### Summary of mean nearest-neighbour distance, density and net spin moment per atom across crystals of space group Cmmm that contain nitrogen

Entries: 9 crystals of space group Cmmm that contain nitrogen. Columns: mean nearest-neighbour distance, density and net spin moment per atom, as calculated with PBEsol in VASP. Only the mean atomic mass is not computed here. It is derived from the formula.

```
crystal    mean nearest-neighbour distance (Å)  density (g/cm³)  mean atomic mass (u)  net moment per atom (μB)
Mn2Zn2N                                  1.990            7.558                 50.93                     0.681
HfCr3N4                                  2.071            8.668                 48.81                     0.959
Mn2Ni2N                                  1.901            7.857                 48.25                     1.161
HfV3N4                                   2.072            8.691                 48.42                     0.092
ZrV3N4                                   2.070            6.670                 37.51                     0.085
Hf3VN4                                   2.199           12.407                 80.31                     0.125
Mn2Fe2N                                  1.874            8.001                 47.11                     1.471
Hf2TiVN4                                 2.171           10.302                 63.98                     0.105
Ti2Cr2CN3                                2.009            5.917                 31.72                     0.352
```

Hf3VN4 has the largest mean nearest-neighbour distance (2.199 Å), Mn2Fe2N the smallest (1.874 Å). Crystals with a larger mean nearest-neighbour distance mostly have a higher density. The comparison between ZrV3N4 and Mn2Fe2N breaks the pattern. The mean nearest-neighbour distance is 2.070 Å for ZrV3N4 and 1.874 Å for Mn2Fe2N, but the density of ZrV3N4, 6.670 g/cm³, is lower than the 8.001 g/cm³ found for Mn2Fe2N.